The table covers 12 crystals of space group P-43m that contain arsenic. Its columns give the bulk modulus, elastic constant C44 and lattice parameter a, as calculated with PET-MAD-S 1.6 in UPET.

<table>
<tr><th>crystal</th><th>bulk modulus (GPa)</th><th>C44 (GPa)</th><th>a (Å)</th></tr>
<tr><td>In4Sb3As</td><td>45.8</td><td>28</td><td>6.4303</td></tr>
<tr><td>In4SbAs3</td><td>51.6</td><td>31</td><td>6.2122</td></tr>
<tr><td>Al4Sb3As</td><td>54.2</td><td>39</td><td>6.0593</td></tr>
<tr><td>In4As3P</td><td>57.6</td><td>35</td><td>6.0528</td></tr>
<tr><td>Ga4Sb3As</td><td>52.3</td><td>41</td><td>6.0230</td></tr>
<tr><td>In4AsP3</td><td>62.3</td><td>39</td><td>5.9541</td></tr>
<tr><td>Al4SbAs3</td><td>61.5</td><td>48</td><td>5.8101</td></tr>
<tr><td>Ga4SbAs3</td><td>59.2</td><td>49</td><td>5.7928</td></tr>
<tr><td>GaAl3As4</td><td>66.8</td><td>52</td><td>5.6796</td></tr>
<tr><td>Zn3As2P4</td><td>70.9</td><td>19</td><td>5.6352</td></tr>
<tr><td>Al4AsP3</td><td>76.2</td><td>59</td><td>5.5260</td></tr>
<tr><td>In4AsN3</td><td>105.6</td><td>56</td><td>5.2728</td></tr>
</table>

The bulk modulus and the lattice parameter a tend to move in opposite directions. A higher bulk modulus usually goes with a smaller lattice parameter a. In4AsP3 and Ga4SbAs3 are an exception. In4AsP3 has the higher bulk modulus (62.3 GPa against 59.2 GPa). Yet its lattice parameter a is larger, at 5.9541 Å against 5.7928 Å.